## Data set: lattice parameter c and transverse speed of sound of crystals of space group C222 that contain gold

The table below collects the lattice parameter c and transverse speed of sound for 8 crystals of space group C222 that contain gold. Every value comes from a PET-MAD-S 1.6 calculation carried out in UPET 0.3.1.

\begin{tabular}{lrr}
\hline
crystal & c (Å) & transverse speed of sound (km/s) \\
\hline
AuPdSn8 & 6.4907 & 1.512 \\
Sr2Au3PdGe4 & 6.3677 & 1.659 \\
In8CuAu & 6.2624 & 1.092 \\
AuPtSn8 & 6.4971 & 1.567 \\
Ca2Au3PdSi4 & 6.0581 & 2.203 \\
Sr2AuPd3Ge4 & 6.3025 & 1.950 \\
Ca2AuPd3Si4 & 5.9670 & 2.534 \\
AuPdPb8 & 6.8257 & 0.942 \\
\hline
\end{tabular}

The transverse speeds of sound and lattice parameters c in the table broadly move in opposite directions, so that a crystal with a higher transverse speed of sound usually has a smaller lattice parameter c. An example that runs the other way is Sr2Au3PdGe4, whose transverse speed of sound of 1.659 km/s is higher than the 1.092 km/s of In8CuAu, while its lattice parameter c, 6.3677 Å, is larger than the 6.2624 Å found for In8CuAu. Of all entries, Ca2AuPd3Si4 has the highest transverse speed of sound, at 2.534 km/s, while AuPdPb8 has the lowest transverse speed of sound, at 0.942 km/s.